This table covers 7 crystals of four elements. Their effective electron mass, mean nearest-neighbour distance and minimum direct gap were calculated with PBEsol using GPAW.

```
crystal	electron mass (mₑ)	mean nearest-neighbour distance (Å)	minimum direct gap (eV)
CsNaPb2Cl6 (P4/mmm)	0.26	3.0076	1.8
YTaGe2O6 (Fm-3m)	0.28	2.1700	1.3
CsKICl (P4/mmm)	0.41	3.4226	3.9
MgPbSeS (Pmm2)	0.43	2.5921	1.6
KZr2BiO6 (P4/mmm)	0.44	2.2115	2.6
Y2SiGeO7 (Cm)	0.48	1.7911	4.4
K2SeOF4 (Cmcm)	2.35	2.0779	5.1
```

The mean nearest-neighbour distance and the effective electron mass mostly move in opposite directions in this table. MgPbSeS runs against this tendency: its mean nearest-neighbour distance of 2.5921 Å is larger than that of YTaGe2O6 (2.1700 Å), yet its effective electron mass, 0.43 mₑ, is larger than the 0.28 mₑ of YTaGe2O6. CsKICl shows the largest mean nearest-neighbour distance in the table (3.4226 Å), while Y2SiGeO7 shows the smallest (1.7911 Å).